**Computed band gap, density, formation energy and volume per atom for crystals of space group R32**

The table below lists the band gap, density, formation energy and volume per atom of 9 crystals of space group R32, all calculated with vdW-DF-cx in SIESTA.

| crystal | band gap (eV) | density (g/cm³) | formation energy (eV/atom) | volume per atom (Å³) |
|---|---|---|---|---|
| LaYAl2Se6 | 0.7 | 5.390 | -1.3690 | 23.3 |
| LuYO3 | 4.2 | 7.400 | -3.7717 | 14.0 |
| Si5Sn | 0.0 | 3.968 | 0.3950 | 18.1 |
| In5Sn | 0.0 | 7.124 | 0.0034 | 26.9 |
| LaYAl2O6 | 4.4 | 5.910 | -3.6645 | 10.6 |
| Au5Sn | 0.0 | 16.905 | -0.0493 | 18.1 |
| YInO3 | 2.4 | 6.024 | -2.7258 | 13.9 |
| AlGaO3 | 3.8 | 5.146 | -2.5893 | 9.3 |
| LaYAl2S6 | 1.3 | 3.963 | -1.8394 | 19.9 |

Crystals with a higher formation energy mostly have a smaller band gap. The trend does not hold for LaYAl2O6 and LuYO3. The formation energy of LaYAl2O6 (-3.6645 eV/atom) exceeds that of LuYO3 (-3.7717 eV/atom), while the band gap of LaYAl2O6 (4.4 eV) is larger than the 4.2 eV of LuYO3. Split the table in two: 4 crystals contain oxygen and average a band gap of 3.7 eV, and the remaining ones average 0.4 eV.